## Table of substitution energy and maximum atomic spin moment for silver-doped crystals

Below are the substitution energy and maximum atomic spin moment of 8 silver-doped crystals. The calculations used PBE as implemented in GPAW.

| crystal | crystal structure | defect | substitution energy (eV) | max. spin moment of an atom (μB) |
|---|---|---|---|---|
| In2FeS4 | spinel | Ag-doped, cell of 28 atoms | 0.000 | 3.29 |
| Mg7Ti | P-6m2 | Ag-doped, cell of 24 atoms | -0.317 | 0.98 |
| MgF2 | rutile | Ag-doped, +1.5% biaxial strain in the (001) plane, cell of 24 atoms | 7.787 | 0.60 |
| MgTiB2O6 | R-3 | Ag-doped, cell of 40 atoms | 6.412 | 0.45 |
| HfAl2CdO6 | P-3m1 | Ag-doped, cell of 40 atoms | 2.921 | 0.44 |
| MgZnO2 | P-4m2 | Ag-doped, cell of 32 atoms | 6.208 | 0.31 |
| PbF2 | fluorite | Ag-doped, cell of 24 atoms | 4.450 | 0.23 |
| CaPdBr6 | R-3 | Ag-doped, cell of 32 atoms | 1.468 | 0.22 |

Of all entries, Ag-doped MgF2 has the highest substitution energy (7.787 eV) and Ag-doped Mg7Ti the lowest substitution energy (-0.317 eV). In this table the substitution energy and the maximum atomic spin moment show no clear relation.

Defect energies are given for neutral defects, with atoms exchanged with the pure elements.